Density, formation energy and volume per atom for a set of crystals that contain germanium

Below are 9 crystals that contain germanium. Their density, formation energy and volume per atom come from PET-OMAD-S calculations run in UPET.

```
crystal            density (g/cm³)  formation energy (eV/atom)  volume per atom (Å³)
GeSn7Sb4 (P2)                 7.24                        0.03                26.564
SiGeSn (C2/m)                 4.82                        0.07                25.221
Ge3Sn4C (Pm)                  5.84                        0.37                25.030
Cd2SiGeP4 (I-4)               4.34                       -0.15                21.513
Sc2GeSe2S2 (Imm2)             4.28                       -1.31                21.321
Si9Ge5 (R3m)                  3.50                        0.01                20.869
CaLaCu4Ge4 (C2/m)             6.97                       -0.50                17.252
PtGe (I-4m2)                 13.35                       -0.10                16.651
Mo3Si5Ge (Cm)                 6.83                       -0.53                13.525
```

- In most cases a crystal whose volume per atom is larger than another's also has a formation energy that is higher.
- Compare Sc2GeSe2S2 and PtGe: the volume per atom is 21.321 Å³ for Sc2GeSe2S2 and 16.651 Å³ for PtGe, while the formation energy is -1.31 eV/atom and -0.10 eV/atom. So here the larger volume per atom goes with the lower formation energy.
- The same holds for GeSn7Sb4 against Ge3Sn4C. With 26.564 Å³, the volume per atom of GeSn7Sb4 is larger than that of Ge3Sn4C (25.030 Å³), and still the formation energy of GeSn7Sb4, 0.03 eV/atom, is lower than that of Ge3Sn4C, 0.37 eV/atom.